# Maximum atomic spin moments of crystals that contain aluminium

Calculations with LDA in Quantum ESPRESSO gave maximum atomic spin moments for 9 crystals that contain aluminium. The results are listed below. The crystal structures were relaxed beforehand with PBE, a different method. The mean atomic mass follows directly from the formula. It was not calculated.

```
crystal	max. spin moment of an atom (μB)	mean atomic mass (u)
Ti4Al4NiCu3 (Pm)	0.42	45.73
AlCoCu (half-Heusler)	0.53	49.82
YTiAl2O6 (P-3m1)	0.71	28.67
AlCo2Ni (Pmmm)	1.12	50.89
AlNi2O4 (spinel)	1.13	29.77
AlFe2B2 (Cmmm)	1.20	32.06
Al2Co2Pt (I4/mmm)	1.29	73.38
Cr4AlCuS8 (F-43m)	2.65	39.64
La2AlFeO6 (P4/mmm)	2.87	45.66
```

The maximum atomic spin moment is largest for La2AlFeO6 (2.87 μB) and smallest for Ti4Al4NiCu3 (0.42 μB). The maximum atomic spin moment and the mean atomic mass show no clear relation in this table. AlCo2Ni and AlNi2O4 have nearly the same maximum atomic spin moment, 1.12 μB and 1.13 μB. Their mean atomic mass differs clearly: 50.89 u against 29.77 u.